## Calculated change in volume per atom and distance to the site's neighbours for point defects in crystals that contain selenium

We used VASP with PBE+D3(BJ) to calculate the change in volume per atom and distance to the site's neighbours of 7 point defects in crystals that contain selenium. The table shows what came out.

```
crystal      crystal structure                      defect  change in volume (%)  mean distance to neighbours (Å)
HfSeS                       Pm                    12.5% As                  −0.9                             2.68
BiSb3Te4Se2                 P1  Br-doped, cell of 30 atoms                   1.5                             3.07
MoSeS                     P3m1                       25% V                  −1.2                             2.36
In3SbSe4S2                  Cm                    8.33% As                  −1.4                             2.72
TaWSe3S                   P3m1                    11.1% Nb                   0.3                             2.53
Mo4Se5S3                  P3m1  Sb-doped, cell of 36 atoms                   0.8                             2.73
Se                      P3_121                    11.1% Cl                   1.0                             2.82
```

The distance to the site's neighbours ranges from 2.36 Å for MoSeS with 25% V up to 3.07 Å for Br-doped BiSb3Te4Se2. Most of the time, the crystals whose change in volume per atom is larger are also the ones whose distance to the site's neighbours is larger. This does not hold for TaWSe3S with 11.1% Nb and In3SbSe4S2 with 8.33% As, though: the change in volume per atom of TaWSe3S with 11.1% Nb is larger (0.3 % compared with −1.4 %), yet its distance to the site's neighbours is smaller than that of In3SbSe4S2 with 8.33% As (2.53 Å compared with 2.72 Å).